Crystals that contain carbon compared by volume per atom and effective electron mass

For 7 crystals that contain carbon we tabulate the volume per atom and effective electron mass. These are computed results, obtained with PBE using VASP.

```
crystal    structure  volume per atom (Å³)  electron mass (mₑ)
SiSnC2         P-4m2                13.176                 0.3
SnC             P3m1                16.440                 0.1
Zr3Si5C8        P3m1                12.671                 0.9
Si5GeSnC5         R3                12.878                 0.4
ZrSi7C8          R3m                11.182                 0.9
HfTiSi2C4       P3m1                12.527                 0.6
Ti2Si3C5         R3m                11.569                 0.8
```

The largest volume per atom in the table belongs to SnC, at 16.440 Å³, and the smallest to ZrSi7C8, at 11.182 Å³. There is a tendency, rather than a strict rule, for a larger effective electron mass to accompany a smaller volume per atom. The trend does not hold for Zr3Si5C8 and Ti2Si3C5. Although the effective electron mass of Zr3Si5C8 is larger (0.9 mₑ against 0.8 mₑ), its volume per atom of 12.671 Å³ is larger than the 11.569 Å³ of Ti2Si3C5. Averaged over the 3 crystals that contain tin, the volume per atom is 14.165 Å³. For the remaining crystals it is 11.987 Å³.